Here 6 crystals that contain phosphorus are set out with their density of states near the Fermi level, mean nearest-neighbour distance, formation energy and Fermi velocity. None of these figures is measured: each was computed with PBEsol in Quantum ESPRESSO.

| crystal | DOS within 0.2 eV of the Fermi level (states/eV per atom) | mean nearest-neighbour distance (Å) | formation energy (eV/atom) | mean Fermi velocity (×10⁵ m/s) |
|---|---|---|---|---|
| V2PSe (P-6m2) | 0.65 | 2.3994 | -0.771 | 3.021 |
| TaNbAsP (Imm2) | 0.16 | 2.5387 | -0.867 | 3.511 |
| MoP (NiAs type) | 0.42 | 2.4400 | -0.710 | 6.049 |
| AlP (rock salt) | 0.33 | 2.5175 | -0.368 | 6.649 |
| GaInP2 (R-3m) | 0.53 | 2.5971 | -0.036 | 7.121 |
| AgAsPI (Pmm2) | 0.37 | 2.5544 | 0.226 | 7.147 |

Of all the crystals listed, GaInP2 has the largest mean nearest-neighbour distance (2.5971 Å) and V2PSe the smallest (2.3994 Å). As a general tendency, where the mean nearest-neighbour distance is larger, the Fermi velocity is higher too. Compare TaNbAsP with MoP. The mean nearest-neighbour distance of TaNbAsP is larger (2.5387 Å against 2.4400 Å), while its Fermi velocity is lower (3.511 ×10⁵ m/s against 6.049 ×10⁵ m/s).